# Calculated band gaps of crystals of three elements

Using VASP, I obtained the band gaps of 8 crystals of three elements at the rSCAN level. These calculated values are listed in the table. The crystal structures were relaxed beforehand with rev-vdW-DF2. The mean atomic mass is given for reference and comes from the chemical formula, not from any calculation.

```
crystal	mean atomic mass (u)	band gap (eV)
Ge2SeS3 (P3m1)	53	0.00
Pb2AsF (Pmmn)	127	0.00
B2PN (P-6m2)	17	0.55
Pb2SeS (Amm2)	131	1.06
AlBiO3 (P4mm)	57	2.31
Ga2PN (P-6m2)	46	0.00
Pd2Se3S (P2_1)	80	0.00
W3S4O5 (Amm2)	63	0.36
```

In this table I find no clear relation between the band gap and the mean atomic mass.